## Computed band gaps, crystals that contain barium

The table below gives calculated band gaps for 13 crystals that contain barium, obtained with r2SCAN as implemented in Quantum ESPRESSO. The crystal structures had been relaxed beforehand with PBEsol, not with the method used for these calculations. Please note that the mean atomic mass is fixed by the formula alone and is not one of the calculated quantities.

```
crystal                    mean atomic mass (u)  band gap (eV)
BaScIr6Si4 (P6/mmm)                       120.7           0.00
Ba2Si (Pnma)                              100.9           0.00
Ba2IBrF2 (P4mm)                            86.6           4.90
BaO (rock salt)                            76.7           2.29
Ba2HN (P-3m1)                              72.4           1.79
BaSrHf2O6 (P4/mmm)                         67.8           3.98
BaSi2 (P6/mmm)                             64.5           0.00
BaSi2 (Pnma)                               64.5           0.87
Ba2HfTiO6 (Pmm2)                           59.7           2.89
Ba2HfTiO6 (P4/mmm)                         59.7           2.84
Ba3ReH7 (P6_3/mmc)                         55.0           0.42
Ba2ZrTiO6 (P4/mmm)                         51.0           2.35
BaCuH3 (cubic perovskite)                  40.8           0.00
```

The mean band gap is 0.22 eV for the 4 crystals that contain silicon and 2.38 eV for those that do not. Sorting by mean atomic mass does not bring the values of band gap into any recognisable order.